### Calculated minimum direct gap, electron affinity and ionisation energy for films that contain zinc

The table below lists 12 films that contain zinc with their minimum direct gap, electron affinity and ionisation energy, all of them calculated with PBE in SIESTA. The geometries used here come from an earlier relaxation with PBEsol.

```
crystal,crystal structure,film,minimum direct gap (eV),electron affinity (eV),ionisation energy (eV)
Mg2ZnSnO4(110),I4mm,6.5 Å,2.2,2.3,4.24
Mg2ZnCdO4(110),P4mm,8.8 Å,1.9,3.3,4.65
MgZnHgTe3(100),Imm2,4.5 Å,2.2,3.0,5.20
Zn5Te2S3(100),C2,13.4 Å,1.3,3.9,5.21
Zn2CdHgS4(010),Cm,5.9 Å,2.4,3.5,5.84
ZnHgSe2(11-20),P3m1,4.1 Å,2.4,3.5,5.85
Zn3CdHgS5(11-20),R3m,7.8 Å,2.1,3.9,5.99
ZnS(11-20),P6_3mc,9.5 Å,3.0,3.2,6.17
MgZn2CdS4(11-20),P3m1,3.9 Å,3.3,3.1,6.41
ZnBe3O4(110),Amm2,3.9 Å,3.6,3.1,6.76
ZnSnO3(001),C2/m,22.6 Å,1.8,5.8,7.53
MgZnHF3(110),Cmcm,4.5 Å,6.3,1.6,7.89
```

On the whole, the larger the minimum direct gap, the smaller the electron affinity, as a rule rather than without fail. Compare ZnS(11-20) with Mg2ZnSnO4(110). The minimum direct gap is larger for ZnS(11-20) (3.0 eV against 2.2 eV), but the electron affinity of ZnS(11-20) is larger (3.2 eV against 2.3 eV). We see the same kind of exception again with Zn2CdHgS4(010) and MgZnHgTe3(100). Here Zn2CdHgS4(010) has the larger minimum direct gap, 2.4 eV against 2.2 eV for MgZnHgTe3(100), so you might expect its electron affinity to follow, but the electron affinity of Zn2CdHgS4(010) is larger, at 3.5 eV compared with 3.0 eV. If you run down the column, MgZnHF3(110) has the largest minimum direct gap at 6.3 eV, and Zn5Te2S3(100) has the smallest at 1.3 eV.